Calculations with r2SCAN in the unnamed plane-wave code give the mean nearest-neighbour distance and density of the 8 crystals of space group P-6m2 shown in the table. The mean atomic mass is not a calculated result but follows from the chemical formula.

| crystal | mean nearest-neighbour distance (Å) | density (g/cm³) | mean atomic mass (u) |
|---|---|---|---|
| Ir9Mo | 2.70 | 21.107 | 183 |
| BaSb | 3.28 | 4.918 | 130 |
| Sr3BiP | 3.07 | 3.873 | 101 |
| ZrNbRuC | 2.36 | 8.444 | 74 |
| MgCo6Si2Ge4 | 2.39 | 7.480 | 56 |
| Ca2BrCl3 | 2.69 | 2.101 | 44 |
| Al4PS3N | 2.32 | 2.729 | 28 |
| ScAl3C3 | 2.01 | 2.858 | 23 |

Mean nearest-neighbour distance and mean atomic mass tend to rise together, a larger mean nearest-neighbour distance mostly going with a higher mean atomic mass. Although the mean nearest-neighbour distance of Ca2BrCl3 is larger than that of ZrNbRuC (2.69 Å against 2.36 Å), its mean atomic mass is lower (44 u against 74 u). Of the crystals listed, BaSb has the largest mean nearest-neighbour distance (3.28 Å) and ScAl3C3 the smallest mean nearest-neighbour distance (2.01 Å).